Crystals of space group Cmcm that contain sulfur: computed lattice parameter b and shear modulus

This memo covers 7 crystals of space group Cmcm that contain sulfur. For each one the table gives lattice parameter b and shear modulus, as calculated with PBEsol in the unnamed plane-wave code.

```
crystal	b (Å)	shear modulus (GPa)
SrZnSO	12.35	41
BaZnSO	12.76	39
RbY2CuS4	13.56	34
CsY2CuS4	13.88	34
SrCuSO	17.60	31
Y2TlCuS4	13.39	31
ThRbCuS3	14.42	18
```

Of all the crystals listed, SrZnSO has the highest shear modulus (41 GPa) and ThRbCuS3 the lowest (18 GPa). Sorting by shear modulus mostly sorts by lattice parameter b in reverse: crystals with a higher shear modulus generally show a smaller lattice parameter b. The trend breaks for CsY2CuS4 and Y2TlCuS4. With 34 GPa against 31 GPa, the shear modulus of CsY2CuS4 is higher, while its lattice parameter b of 13.88 Å is larger than the 13.39 Å of Y2TlCuS4. If we split the table, the 3 crystals that contain oxygen come to 37 GPa on average for shear modulus, and the remaining ones to 29 GPa.